Calculated elastic constant C11 and density for crystals of space group R3m

The table below lists the elastic constant C11 and density of 13 crystals of space group R3m, all calculated with Stillinger-Weber in LAMMPS 22 Jul 2025.

| crystal | C11 (GPa) | density (g/cm³) |
|---|---|---|
| ZnHg6Te6Se | 69.7 | 7.859 |
| Zn2Hg3Te4Se | 72.2 | 7.280 |
| Cd3Hg2Te5 | 68.2 | 6.748 |
| Cd4HgTe4Se | 73.8 | 6.315 |
| Zn3Hg2Se2S3 | 112.1 | 6.180 |
| Zn5Cd2Te7 | 84.1 | 5.736 |
| Zn4CdTe5 | 83.0 | 5.710 |
| ZnTe | 79.4 | 5.644 |
| Zn5Te4Se | 96.2 | 5.595 |
| ZnSe | 100.5 | 5.263 |
| Cd7Se3S4 | 109.4 | 5.250 |
| Zn5TeSe2S2 | 155.5 | 4.906 |
| ZnS | 111.5 | 4.097 |

Crystals with a higher density tend to have a lower elastic constant C11. Compared with Zn5Te4Se, Zn3Hg2Se2S3 has a higher density (6.180 g/cm³ vs. 5.595 g/cm³) and still a higher elastic constant C11 (112.1 GPa vs. 96.2 GPa), contrary to the trend. The series ZnS 4.097 g/cm³, ZnSe 5.263 g/cm³, ZnTe 5.644 g/cm³ shows a steady rise of the density as one element is exchanged for those below it in its group. Across the table, the density ranges from 4.097 g/cm³ for ZnS to 7.859 g/cm³ for ZnHg6Te6Se. On average, crystals that contain mercury (5 of them) show a density of 6.876 g/cm³, and the others one of 5.275 g/cm³.